## A table of effective hole mass, band gap and effective electron mass for crystals of three elements

For 8 crystals of three elements, we calculate the effective hole mass, band gap and effective electron mass with revPBE+D3(BJ), running the calculations in Quantum ESPRESSO, and collect the results in the table below. The structures come from an earlier relaxation with PBE+D3(BJ). Unlike the other columns, the mean atomic mass needs no calculation beyond the formula itself.

| crystal | structure | hole mass (mₑ) | band gap (eV) | electron mass (mₑ) | mean atomic mass (u) |
|---|---|---|---|---|---|
| In4Se3S | P3m1 | 0.157 | 0.455 | 0.09 | 91 |
| BiSBr | Pnma | 0.905 | 1.955 | 0.39 | 107 |
| Al4Se3S | P3m1 | 0.476 | 1.289 | 0.69 | 47 |
| HgPbSe2 | R3m | 0.479 | 0.642 | 0.94 | 141 |
| Al4PN3 | P-6m2 | 0.127 | 0.352 | 0.09 | 23 |
| B4PN3 | P-6m2 | 0.074 | 0.319 | 0.07 | 15 |
| MgGeO2 | P4mm | 1.202 | 1.574 | 0.71 | 32 |
| HgPbS2 | R3m | 0.487 | 0.476 | 0.23 | 118 |

The largest effective hole mass belongs to MgGeO2 (1.202 mₑ) and the smallest to B4PN3 (0.074 mₑ). Where the effective hole mass is larger, the band gap tends to be larger too. The trend does not hold for HgPbS2 and Al4Se3S. The effective hole mass of HgPbS2 (0.487 mₑ) exceeds that of Al4Se3S (0.476 mₑ), while the band gap of HgPbS2 (0.476 eV) is smaller than the 1.289 eV of Al4Se3S.